Maximum gap near the Fermi level and defect formation energy of titanium vacancies

For 12 titanium vacancies I computed maximum gap near the Fermi level and defect formation energy at the PBEsol level in GPAW. The table gives the values.

| crystal | crystal structure | defect | max. gap near the Fermi level (eV) | defect formation energy (eV) |
|---|---|---|---|---|
| SrCaTi2O6 | I-42m | Ti vacancy, cell of 39 atoms | 2.003 | 15.521 |
| Ti4PbP6O24 | R-3 | Ti vacancy (site 2 of 2), cell of 34 atoms | 2.456 | 16.944 |
| ZrTi3O8 | Pm | Ti vacancy (site 1 of 3), cell of 23 atoms | 2.179 | 13.786 |
| TiSi3C4 | Pmm2 | Ti vacancy, cell of 31 atoms | 0.512 | 6.425 |
| SrLiTiH6 | F-43m | Ti vacancy, cell of 35 atoms | 0.285 | 4.534 |
| BaSrTi2O6 | Cm | Ti vacancy (site 2 of 2), cell of 29 atoms | 1.723 | 14.949 |
| TiGeO4 | F-43m | Ti vacancy, cell of 23 atoms | 3.486 | 16.715 |
| TiSi2O6 | C222 | Ti vacancy, cell of 35 atoms | 3.219 | 16.998 |
| TiRuTe | half-Heusler | Ti vacancy, cell of 23 atoms | 0.215 | 3.452 |
| CaTi4P6O24 | R-3 | Ti vacancy (site 1 of 2), cell of 34 atoms | 2.349 | 17.094 |
| TiO2 | P6_422 | Ti vacancy, cell of 26 atoms | 2.193 | 5.138 |
| BaTiO3 | Amm2 | Ti vacancy, cell of 29 atoms | 2.449 | 14.599 |

Sorting by defect formation energy shows a tendency: the crystals with a higher defect formation energy mostly have a larger maximum gap near the Fermi level. This does not hold for the Ti vacancy in BaSrTi2O6 and the Ti vacancy in TiO2. Although the Ti vacancy in BaSrTi2O6 has the higher defect formation energy (14.949 eV against 5.138 eV), its maximum gap near the Fermi level of 1.723 eV is smaller than that of the Ti vacancy in TiO2, 2.193 eV. All defects are taken as neutral. Their energies refer to atoms exchanged with the pure elements.